The table lists the mean nearest-neighbour distance, density and formation energy of 19 crystals of space group P-6m2 that contain nitrogen, calculated with PBE in GPAW 26.7.0. Unlike the other columns, the mean atomic mass follows directly from the formula.

| crystal | mean nearest-neighbour distance (Å) | mean atomic mass (u) | density (g/cm³) | formation energy (eV/atom) |
|---|---|---|---|---|
| Be2AlN2Cl | 1.895 | 18.08 | 3.10 | -0.7537 |
| MgGeN2 | 2.044 | 31.24 | 4.58 | -0.0972 |
| ZnSiN2 | 1.936 | 30.37 | 4.88 | 0.1063 |
| Ti4AlInN2 | 2.298 | 45.16 | 5.40 | -1.1097 |
| NbV2N3 | 2.113 | 39.47 | 6.92 | -1.0821 |
| HfTi5N6 | 2.149 | 41.82 | 6.95 | -1.5716 |
| VMoN2 | 2.112 | 43.73 | 7.69 | -0.6089 |
| Zr5HfN6 | 2.288 | 59.89 | 8.29 | -1.7059 |
| TaCr5N6 | 2.051 | 43.75 | 8.42 | -0.5081 |
| TaMo5N6 | 2.187 | 62.06 | 10.01 | -0.4359 |
| TaNb3N4 | 2.209 | 64.46 | 10.03 | -1.1256 |
| ZrHfN2 | 2.282 | 74.43 | 10.37 | -1.6861 |
| HfVN2 | 2.152 | 64.36 | 10.39 | -1.1687 |
| HfMo2N3 | 2.212 | 68.74 | 10.66 | -0.6477 |
| WMoN2 | 2.173 | 76.95 | 12.64 | -0.2207 |
| W5MoN6 | 2.185 | 91.60 | 14.77 | -0.1328 |
| HfTa5N6 | 2.215 | 97.27 | 14.83 | -1.1378 |
| TaW4CN4 | 2.198 | 98.43 | 15.61 | -0.3460 |
| TaW5N6 | 2.198 | 98.68 | 15.73 | -0.2492 |

- Looking across the table, mean atomic mass and mean nearest-neighbour distance mostly move together, a higher mean atomic mass usually meaning a larger mean nearest-neighbour distance.
- Compare W5MoN6 and Ti4AlInN2: W5MoN6 has the higher mean atomic mass, 91.60 u against 45.16 u, yet its mean nearest-neighbour distance of 2.185 Å is smaller than the 2.298 Å found for Ti4AlInN2.
- In the series TaCr5N6 2.051 Å, TaMo5N6 2.187 Å, TaW5N6 2.198 Å, each step down the group brings a rise in mean nearest-neighbour distance.
- Of all entries, Ti4AlInN2 has the largest mean nearest-neighbour distance, at 2.298 Å, and Be2AlN2Cl the smallest, at 1.895 Å.